Distance to the site's neighbours, maximum atomic spin moment and change in volume per atom across a set of point defects in crystals that contain aluminium

The table lists distance to the site's neighbours, maximum atomic spin moment and change in volume per atom for 8 point defects in crystals that contain aluminium. All values were calculated with HISS in the unnamed plane-wave code.

```
crystal   crystal structure                      defect  mean distance to neighbours (Å)  max. spin moment of an atom (μB)  change in volume (%)
BaLaAlS4             P2_1/m  Zr-doped, cell of 28 atoms                             2.71                              0.62                 −1.39
AlGaPN               Pmn2_1                    12.5% Mn                             2.02                              3.87                 −0.28
MgAl2O4                Cmcm  Ni-doped, cell of 70 atoms                             1.94                              0.88                  0.15
AlN                wurtzite  Li-doped, cell of 72 atoms                             2.06                              0.63                  0.58
AlAgO2               Pna2_1  Zn-doped, cell of 32 atoms                             1.95                              0.51                  0.61
YAlO3                  Pnma                     4.17% P                             2.21                              0.40                  4.46
AlWO4                  C2/m  Br-doped, cell of 36 atoms                             2.35                              0.23                  6.02
AlRu              CsCl type                      25% Gd                             2.75                              7.12                 17.07
```

The maximum atomic spin moment is largest for AlRu with 25% Gd (7.12 μB) and smallest for Br-doped AlWO4 (0.23 μB). In this table, the change in volume per atom and the maximum atomic spin moment show no clear relation.